Crystals that contain oxygen: Young's modulus, transverse speed of sound, longitudinal speed of sound and mean nearest-neighbour distance

For 15 crystals that contain oxygen, the Young's modulus, transverse speed of sound, longitudinal speed of sound and mean nearest-neighbour distance were calculated with SevenNet-l3i5 using SevenNet, and the results are collected in the table below.

| crystal | structure | Young's modulus (GPa) | transverse speed of sound (km/s) | longitudinal speed of sound (km/s) | mean nearest-neighbour distance (Å) |
|---|---|---|---|---|---|
| La2YAu3O6 | C2/m | 56 | 1.6 | 4.1 | 2.12 |
| SrZnTeO | Cmcm | 58 | 2.0 | 3.7 | 2.37 |
| Ti2SnPb3O9 | Pmm2 | 78 | 2.0 | 3.7 | 2.03 |
| MnZnSO | P3m1 | 51 | 2.1 | 5.0 | 2.12 |
| Lu2O3 | P-4m2 | 117 | 2.2 | 4.5 | 2.22 |
| KNaTaNbO6 | R3 | 82 | 2.3 | 5.7 | 2.09 |
| GeO2 | P3_221 | 64 | 2.5 | 4.3 | 1.76 |
| Y2O3 | P-4m2 | 108 | 2.9 | 6.0 | 2.28 |
| La2ScAlO6 | R3 | 125 | 3.0 | 5.7 | 2.07 |
| BaTaNO2 | P4mm | 197 | 3.1 | 5.3 | 2.16 |
| TaAlPb2O6 | Amm2 | 241 | 3.2 | 5.6 | 2.11 |
| Sc4S3O3 | R32 | 99 | 3.3 | 6.7 | 2.27 |
| Y2VPO8 | I-4m2 | 129 | 3.4 | 6.9 | 1.76 |
| TiSiO4 | R-3m | 71 | 3.7 | 8.7 | 1.70 |
| Mg4ZnO5 | Immm | 225 | 4.7 | 8.1 | 2.13 |

In terms of mean nearest-neighbour distance, SrZnTeO (2.37 Å) and TiSiO4 (1.70 Å) mark the two ends of the range. There is no evident trend linking the mean nearest-neighbour distance to the transverse speed of sound across these entries.